### Worked example: change in volume per atom and density of states near the Fermi level of point defects in crystals that contain boron

The table lists the change in volume per atom and density of states near the Fermi level of 12 point defects in crystals that contain boron. All values were calculated with PBEsol in VASP 6.6.1.

```
crystal	crystal structure	defect	change in volume (%)	DOS within 0.4 eV of the Fermi level (states/eV per atom)
B3PN2	P3m1	Ge-doped, cell of 24 atoms	0.608	0.088
B4AsPN2	P1	12.5% C	0.577	0.108
LaB6	Pm-3m	C-doped, cell of 28 atoms	-1.217	0.135
B5As2N3	R3m	16.7% Sn	1.166	0.138
ZrTaB4	P6/mmm	Hf-doped, cell of 24 atoms	-0.424	0.229
Ti2ReB2	P4/mbm	Cr-doped, cell of 30 atoms	-0.739	0.333
YNi2B2C	I4/mmm	Ti-doped, cell of 30 atoms	-2.314	0.436
Fe2CoNiB4	Pm	12.5% Ga	1.530	0.481
ScRh3B	Pm-3m	C-doped, cell of 35 atoms	-0.261	0.495
Re7B3	P6_3mc	3.57% W	0.225	0.505
Cr2AlB2	Cmmm	Ga-doped, +1% biaxial strain in the (100) plane, cell of 25 atoms	0.024	0.539
Mn2Co21B6	Fm-3m	Pt-doped, cell of 29 atoms	1.960	1.157
```

Pt-doped Mn2Co21B6 has the highest density of states near the Fermi level in the table, 1.157 states/eV per atom. The lowest density of states near the Fermi level belongs to Ge-doped B3PN2, with 0.088 states/eV per atom. In this table, knowing the density of states near the Fermi level does not tell us much about the change in volume per atom. Take the 3 crystals that contain nitrogen. Their density of states near the Fermi level is 0.111 states/eV per atom on average. The remaining crystals average 0.479 states/eV per atom.